Minimum optical phonon frequency and elastic constant C33 of crystals of space group P4/mmm that contain molybdenum

In the table that follows, each of 18 crystals of space group P4/mmm that contain molybdenum is listed with its minimum optical phonon frequency and elastic constant C33, as calculated in the unnamed code with PBEsol.

```
crystal   min. optical phonon at Γ (cm⁻¹)  C33 (GPa)
NbMoSi4                               186      458.6
AlCo2Mo                               179      353.1
NbMo3                                 170      460.4
RuMo                                  160      437.2
AlCu2Mo                               152      205.1
HfMoSi4                               146      354.6
NbPtMo2                               138      298.0
PtWMo2                                127      391.5
InMo3                                 122      219.7
TaNbMo2                               121      415.2
TiAl5WMo                              115      208.7
NbMo5                                 106      468.4
Pt2WMo                                 94      501.9
AlCu2Mo3                               91      272.2
Ta2WMo3                                85      457.0
TaMo2                                  82      445.9
Ta5CoMo4                               42      403.5
ZrMoN2                               -118      625.2
```

The elastic constant C33 does not follow the minimum optical phonon frequency in any obvious way here. Of all the crystals in the table, NbMoSi4 has the highest minimum optical phonon frequency, 186 cm⁻¹, and ZrMoN2 the lowest, -118 cm⁻¹. The table reports phonon frequencies, and the negative ones deserve a word of explanation. By convention they mark imaginary frequencies, which show that the structure would not remain stable in this form.